# Crystals of two elements: mean nearest-neighbour distance and product of resistivity and mean free path

Calculations with VASP at the TPSS level have now been completed for 8 crystals of two elements, and the table gives their mean nearest-neighbour distance and product of resistivity and mean free path.

```
crystal  structure  mean nearest-neighbour distance (Å)  resistivity × mean free path (×10⁻¹⁶ Ω m²)
CdPt        P4/mmm                                2.857                                       11.04
PdPt        P4/mmm                                2.772                                        4.26
AlNi     CsCl type                                2.485                                        7.28
HfN      rock salt                                2.263                                        6.59
AuRh        P4/mmm                                2.800                                        4.70
NbMo     CsCl type                                2.793                                        6.47
PtRh        P4/mmm                                2.739                                        3.31
AlRh     CsCl type                                2.587                                       17.39
```

Ranked by product of resistivity and mean free path, AlRh stands at the top with 17.39 ×10⁻¹⁶ Ω m² and PtRh at the bottom with 3.31 ×10⁻¹⁶ Ω m². No clear connection between mean nearest-neighbour distance and product of resistivity and mean free path appears in these results.